## The band gaps of crystals of space group R3m from calculation

I calculated the band gaps of 9 crystals of space group R3m with LDA+SOC, using GPAW, and collect the results in the table below. I took the crystal structures from earlier relaxations performed with PBE+D3(BJ). The mean atomic mass is given for reference and comes from the chemical formula, not from any calculation.

```json
[
  {"crystal": "InSbTe2Se", "band gap (eV)": 0.00, "mean atomic mass (u)": 114.2},
  {"crystal": "GaTe", "band gap (eV)": 0.00, "mean atomic mass (u)": 98.7},
  {"crystal": "MoSe2", "band gap (eV)": 0.67, "mean atomic mass (u)": 84.6},
  {"crystal": "GaSe", "band gap (eV)": 0.55, "mean atomic mass (u)": 74.3},
  {"crystal": "Mg2SbI", "band gap (eV)": 0.00, "mean atomic mass (u)": 74.3},
  {"crystal": "Al2TeSe", "band gap (eV)": 0.63, "mean atomic mass (u)": 65.1},
  {"crystal": "Mg2AsI", "band gap (eV)": 0.54, "mean atomic mass (u)": 62.6},
  {"crystal": "Mg2PI", "band gap (eV)": 0.95, "mean atomic mass (u)": 51.6},
  {"crystal": "GaS", "band gap (eV)": 1.35, "mean atomic mass (u)": 50.9}
]
```

Crystals with a larger band gap tend to have a lower mean atomic mass, although the trend is not strict. This does not hold for MoSe2 and Mg2AsI. Although MoSe2 has the larger band gap (0.67 eV against 0.54 eV), its mean atomic mass (84.6 u) is higher than that of Mg2AsI (62.6 u). The 3 crystals that contain tellurium have a mean band gap of 0.21 eV, compared with 0.68 eV for the remaining ones.